### Crystals of the Cu3Au type: elastic constant C44, lattice parameter a and Poisson's ratio

7 crystals of the Cu3Au type, elastic constant C44, lattice parameter a and Poisson's ratio. All values calculated with MEAM in LAMMPS.

| crystal | C44 (GPa) | a (Å) | Poisson's ratio |
|---|---|---|---|
| CoNi3 | 132 | 3.529 | 0.29 |
| Co3Ni | 120 | 3.530 | 0.30 |
| FeNi3 | 109 | 3.554 | 0.28 |
| Ni3Pd | 108 | 3.645 | 0.32 |
| TiNi3 | 99 | 3.633 | 0.30 |
| MnNi3 | 93 | 3.561 | 0.32 |
| CoCu3 | 87 | 3.613 | 0.31 |

Lattice parameter a: maximum 3.645 Å (Ni3Pd), minimum 3.529 Å (CoNi3). As a tendency, elastic constant C44 is lower in crystals whose lattice parameter a is larger. Ni3Pd and MnNi3 depart from this. The lattice parameter a of Ni3Pd is larger (3.645 Å against 3.561 Å), but its elastic constant C44 is higher (108 GPa against 93 GPa). Of the crystals listed, 3 contain cobalt. Their mean lattice parameter a is 3.557 Å, against 3.598 Å for the others.